# Films with (110) faces: density of states near the Fermi level and work function

Listed here are 12 films with (110) faces with their density of states near the Fermi level and work function, calculated at the PBE level using GPAW 26.7.0.

```
crystal       crystal structure                    film  DOS within 0.2 eV of the Fermi level (states/eV per atom)  work function (eV)
TaC(110)              rock salt                   7.9 Å                                                       0.44               4.009
Al2NiRh(110)             P4/mmm                   4.2 Å                                                       0.57               4.767
NiCu(110)             CsCl type                   8.0 Å                                                       1.39               4.873
Li(110)                       –  7 Å, Li at the surface                                                       0.53               3.340
HfTiN2(110)              P4/mmm                   4.4 Å                                                       0.56               2.629
Cu2Pt(110)                 Immm                  10.9 Å                                                       0.40               5.048
Ir(110)                     fcc                   5.5 Å                                                       1.80               5.038
MgIn(110)                P4/mmm                  11.6 Å                                                       0.49               3.932
WMo(110)              CsCl type                   9.0 Å                                                       0.88               4.696
AlCo(110)             CsCl type                  16.2 Å                                                       0.49               4.877
Ta2VC3(110)                   –  10 Å, V at the surface                                                       0.45               4.383
MnFe2N3(110)                  –  9 Å, Mn at the surface                                                       0.52               5.141
```

Among these crystals, the density of states near the Fermi level reaches its maximum of 1.80 states/eV per atom for Ir(110) and its minimum of 0.40 states/eV per atom for Cu2Pt(110). In this table, the work function and the density of states near the Fermi level show no clear relation to each other. Although the work function is almost equal for Cu2Pt(110) (5.048 eV) and Ir(110) (5.038 eV), the density of states near the Fermi level is 0.40 states/eV per atom for Cu2Pt(110) and 1.80 states/eV per atom for Ir(110).